# Surface energy and mean nearest-neighbour distance of films with (001) faces

The values in this table were calculated, not taken from elsewhere: surface energy and mean nearest-neighbour distance for 9 films with (001) faces, from SevenNet-l3i5+D3(BJ) runs in SevenNet 0.13.0.

| crystal | crystal structure | film | surface energy (J/m²) | mean nearest-neighbour distance (Å) |
|---|---|---|---|---|
| ScTaO4(001) | P2/c | 10.3 Å | 1.58 | 1.9366 |
| LiAlO2(001) | P4_12_12 | 6.3 Å | 1.92 | 1.7533 |
| ZrTiO4(001) | C2/m | 14.4 Å | 1.34 | 1.9328 |
| NbInO4(001) | P2/c | 10.4 Å | 1.39 | 1.9574 |
| TiO2(001) | P4_2/mnm | 7.4 Å | 1.91 | 1.8745 |
| GeSnO4(001) | P2_1/c | 7.7 Å | 1.58 | 1.8708 |
| Ti2GeSnO8(001) | Immm | 9.8 Å | 0.93 | 1.8996 |
| CdAs(001) | Pbca | 12.2 Å | 0.60 | 2.5566 |
| ZrO2(001) | P2_1/c | 7.8 Å | 1.53 | 2.0170 |

Of all the crystals in the table, CdAs(001) came out with the largest mean nearest-neighbour distance, 2.5566 Å, while LiAlO2(001) came out with the smallest mean nearest-neighbour distance, 1.7533 Å. Crystals with a larger mean nearest-neighbour distance mostly had a lower surface energy. ZrO2(001) and Ti2GeSnO8(001) did not fit this. The mean nearest-neighbour distance of ZrO2(001) was larger (2.0170 Å against 1.8996 Å), but its surface energy was higher, 1.53 J/m² against 0.93 J/m².